**Table of ionisation energy, band gap, electron affinity and surface energy, films that contain oxygen**

For 11 films that contain oxygen, the ionisation energy, band gap, electron affinity and surface energy were calculated with r2SCAN using the unnamed code. The results are collected in the following table.

```
crystal        crystal structure    film  ionisation energy (eV)  band gap (eV)  electron affinity (eV)  surface energy (J/m²)
GaCuO2(100)               Pna2_1  13.3 Å                     5.0          0.423                    4.61                  0.924
K2O(110)            antifluorite   4.5 Å                     2.3          1.210                    1.06                  0.329
MgZnO2(11-20)               R-3m   6.0 Å                     5.0          1.386                    3.65                  2.015
SrCa4O5(010)                C2/m   5.1 Å                     3.3          1.842                    1.46                  1.722
SiGeO4(100)                 P2_1  13.0 Å                     7.2          2.031                    5.16                  1.529
SnO2(100)                 rutile  14.5 Å                     8.4          2.097                    6.34                  1.462
Li2O(001)                   Pnma   5.8 Å                     3.7          2.807                    0.91                  0.635
Ga2O3(100)                  Pbcn   7.4 Å                     6.8          3.114                    3.65                  1.312
YNbO4(100)                  P2_1  15.3 Å                     7.1          3.138                    3.93                  1.103
LaSbO4(010)                 Pbcn  12.9 Å                     5.5          3.471                    2.00                  1.041
MgO(11-20)              wurtzite  13.2 Å                     5.9          3.834                    2.04                  1.553
```

A larger electron affinity generally goes together with a higher ionisation energy in this table. GaCuO2(100) and Ga2O3(100) run against this tendency. GaCuO2(100) has the larger electron affinity of the two (4.61 eV against 3.65 eV), yet its ionisation energy is lower (5.0 eV against 6.8 eV). The electron affinity ranges from 0.91 eV for Li2O(001) to 6.34 eV for SnO2(100).